**Table of band gap and effective hole mass for crystals that contain aluminium**

Here we give the band gap and effective hole mass of 14 crystals that contain aluminium. The values come from PBE calculations in FLEUR. Before these calculations, all structures had been relaxed with PBEsol. The mean atomic mass is not a calculated result. It follows from the formula.

```
crystal     structure  band gap (eV)  hole mass (mₑ)  mean atomic mass (u)
Al2SbAs          P3m1            0.3            0.23                    63
Li2AlInSe4        I-4            2.3            0.54                    59
Al3SbAs2        I-4m2            1.2            0.21                    59
BaLaAlO4         I4mm            2.7            1.21                    52
YAl2InN4         P2/m            1.5            0.59                    39
LuAl3N4          P3m1            2.8            0.98                    39
Sc2AlInN4      P4/mmm            0.9            0.30                    36
Sc2AlInO6          R3            3.9            1.66                    33
AlB2AsP2        I-4m2            0.6            0.29                    31
NbAlO4          I-4m2            1.8            2.55                    31
NbAlO4         P2_1/c            1.7            1.59                    31
Sc2AlGaN4        P3m1            2.8            3.36                    30
ScAl2N3          P3m1            3.0            1.78                    23
AlB2PN2         I-4m2            1.0            0.38                    18
```

- The effective hole mass is largest for Sc2AlGaN4 (3.36 mₑ) and smallest for Al3SbAs2 (0.21 mₑ).
- As a rule, the band gap is larger where the effective hole mass is larger. The rule does not always hold.
- Compare NbAlO4 (I-4m2) and LuAl3N4: effective hole mass 2.55 mₑ and 0.98 mₑ, band gap 1.8 eV and 2.8 eV. Here the crystal with the larger effective hole mass has the smaller band gap, against the trend.
- Compare Sc2AlGaN4 with Sc2AlInO6 as well. Their effective hole masses are 3.36 mₑ and 1.66 mₑ, so the effective hole mass of Sc2AlGaN4 is larger. Their band gaps are 2.8 eV and 3.9 eV. The band gap of Sc2AlGaN4 is thus smaller, which again goes against the trend.